Calculations with PBE in Quantum ESPRESSO gave change in volume per atom and distance to the site's neighbours for 14 point defects in crystals that contain tantalum. The table collects the results.

| crystal | crystal structure | defect | change in volume (%) | mean distance to neighbours (Å) |
|---|---|---|---|---|
| Ta5VC6 | P-3m1 | 20% W | −1.14 | 2.20 |
| LiTaO3 | R3c | 25% Hf | 2.41 | 2.08 |
| TaB2 | P6/mmm | 12.5% Nb | 0.08 | 2.45 |
| ZrHfTa2Si4 | Pmm2 | 12.5% Nb, +2% biaxial strain in the (001) plane | −0.05 | 2.88 |
| Ta | bcc | 3.12% Mn | −1.15 | 2.77 |
| TaSi2 | P6_422 | 16.7% Ge | 1.94 | 2.89 |
| Ta2O5 | Pmmn | 5% F | 0.34 | 2.05 |
| YTaO4 | P2/c | 6.25% N | 0.49 | 2.01 |
| TaMoN2 | P6_3/mmc | 25% O | 2.26 | 2.35 |
| TiTa2NiO8 | Imm2 | Mo-doped, cell of 36 atoms | −0.90 | 1.98 |
| TaW2 | P-3m1 | Re-doped, cell of 27 atoms | −0.73 | 2.76 |
| Ta2NbMo4 | Fmm2 | 12.5% W | 0.10 | 2.97 |
| Ta6CN2 | P-31m | O-doped, cell of 27 atoms | 0.22 | 2.21 |
| Ta3AlC2 | P6_3/mmc | 16.7% W | −0.79 | 2.19 |

At 2.97 Å, Ta2NbMo4 with 12.5% W has the largest distance to the site's neighbours in the table. At the other end stands Mo-doped TiTa2NiO8, with 1.98 Å. In this table the distance to the site's neighbours and the change in volume per atom show no clear relation. Crystals that contain oxygen number 4. Their distance to the site's neighbours averages 2.03 Å. The rest average 2.57 Å. Compare ZrHfTa2Si4 with 12.5% Nb and TaSi2 with 16.7% Ge. Their distance to the site's neighbours is almost equal: 2.88 Å and 2.89 Å. Their change in volume per atom is not: −0.05 % and 1.94 %.